Calculated values of volume per atom, density of states near the Fermi level and density for 10 crystals that contain lead are collected in the table. The calculations used AM05 in VASP 6.6.1.

```
crystal             volume per atom (Å³)  DOS within 0.2 eV of the Fermi level (states/eV per atom)  density (g/cm³)
Ge7Pb (Pmm2)                        25.3                                                       0.08             5.88
Ge2PbC (P-6m2)                      20.7                                                       0.11             7.29
TiNbPb2O6 (P4/mmm)                  12.7                                                       0.24             8.48
Ge2Sn2Pb3C3 (R3m)                   22.0                                                       0.25             7.87
GeSnPbC (Pmm2)                      23.5                                                       0.35             7.25
Cd3Pb3B2C2 (P-6m2)                  19.0                                                       0.40             8.77
Pd3Pb2Se2 (R-3m)                    20.9                                                       0.43            10.14
LaPbP (P-6m2)                       26.2                                                       0.51             7.98
Ru3Pb2Se2 (R-3m)                    18.9                                                       1.06            10.97
Nb6GaPb (Pm-3)                      17.9                                                       1.50             9.69
```

Nb6GaPb shows the highest density of states near the Fermi level here (1.50 states/eV per atom), Ge7Pb the lowest (0.08 states/eV per atom). A tendency is clear: where the density of states near the Fermi level is higher, the density is mostly higher too. Against the trend, the density of GeSnPbC (7.25 g/cm³) is lower than that of TiNbPb2O6 (8.48 g/cm³), even though the density of states near the Fermi level of GeSnPbC is higher, 0.35 states/eV per atom against 0.24 states/eV per atom. On average, the density of states near the Fermi level is 0.20 states/eV per atom for the 4 crystals that contain germanium and 0.69 states/eV per atom for the others.